Films with (110) faces: surface energy and work function

We calculated the surface energy and work function of 13 films with (110) faces. The method was PBEsol. The calculations ran in GPAW 26.7.0 with local orbitals.

| crystal | crystal structure | film | surface energy (J/m²) | work function (eV) |
|---|---|---|---|---|
| FeCo(110) | CsCl type | 4.0 Å | 3.273 | 3.7 |
| Cu(110) | fcc | 5.1 Å | 2.184 | 4.2 |
| ZnO(110) | rock salt | 9.1 Å | 1.878 | 5.3 |
| AlCoCu(110) | half-Heusler | 9.7 Å | 1.673 | 4.2 |
| CoSi2(110) | P4/mmm | 9.5 Å | 1.496 | 4.7 |
| ScInN2(110) | P4/mmm | 6.8 Å | 1.141 | 4.1 |
| AlGaAu(110) | P4mm | 6.5 Å | 0.969 | 4.6 |
| Li2AgPb(110) | F-43m | 9.4 Å | 0.757 | 4.0 |
| CdAgSb(110) | half-Heusler | 9.3 Å | 0.661 | 4.4 |
| GaBi(110) | zinc blende | 11.2 Å | 0.442 | 3.9 |
| AgSe(110) | zinc blende | 6.2 Å | 0.439 | 5.8 |
| GeSe2(110) | Pa-3 | 7.2 Å | 0.383 | 4.6 |
| GeBiTe2(110) | P2/m | 9.2 Å | 0.314 | 4.1 |

For these crystals, knowing the work function does not help to guess the surface energy. The work function ranges from 3.7 eV for FeCo(110) to 5.8 eV for AgSe(110).